**The volume per atom and density of crystals of four elements**

For 12 crystals of four elements, the volume per atom and density were calculated with PET-OMat-S+D3(BJ), using UPET 0.3.1, and are collected in the table below. The mean atomic mass is simply worked out from the formula, not obtained from the calculations.

| crystal | structure | mean atomic mass (u) | volume per atom (Å³) | density (g/cm³) |
|---|---|---|---|---|
| SrCaTi2O6 | Fm-3m | 31.94 | 11.770 | 4.507 |
| Zn2CuAs2O8 | P-1 | 36.32 | 12.229 | 4.932 |
| TaV2SbO10 | P4 | 40.33 | 12.981 | 5.159 |
| TaNbSb2O10 | Pm | 48.38 | 13.978 | 5.748 |
| Be4IBr6Cl | Pm | 56.49 | 26.933 | 3.483 |
| AlGaCdSe4 | I-4 | 75.00 | 25.421 | 4.899 |
| WMoSeS3 | P3m1 | 75.82 | 18.081 | 6.963 |
| Cs2BiAsO4 | C2 | 76.71 | 23.318 | 5.463 |
| Sb2IBrO2 | P4mm | 80.39 | 21.168 | 6.306 |
| ZrPbBr2O2 | P4mm | 81.70 | 20.333 | 6.673 |
| CsPbBrCl2 | P4/mmm | 98.18 | 38.114 | 4.278 |
| In2Sb2Te5S | P1 | 114.32 | 29.621 | 6.409 |

As a tendency, a larger volume per atom goes with a higher mean atomic mass. A few crystals may depart from it. Compare Be4IBr6Cl with ZrPbBr2O2: the volume per atom is larger for Be4IBr6Cl (26.933 Å³) than for ZrPbBr2O2 (20.333 Å³), while the mean atomic mass of Be4IBr6Cl (56.49 u) is lower than that of ZrPbBr2O2 (81.70 u). This is an exception to the tendency.

Likewise, the tendency does not hold for AlGaCdSe4 and Sb2IBrO2. AlGaCdSe4 has the larger volume per atom of the two (25.421 Å³, while Sb2IBrO2 has 21.168 Å³), and yet its mean atomic mass (75.00 u) is lower than that of Sb2IBrO2 (80.39 u). Among the crystals, 7 contain oxygen. Their mean volume per atom is 16.540 Å³, while the other crystals have a mean of 27.634 Å³.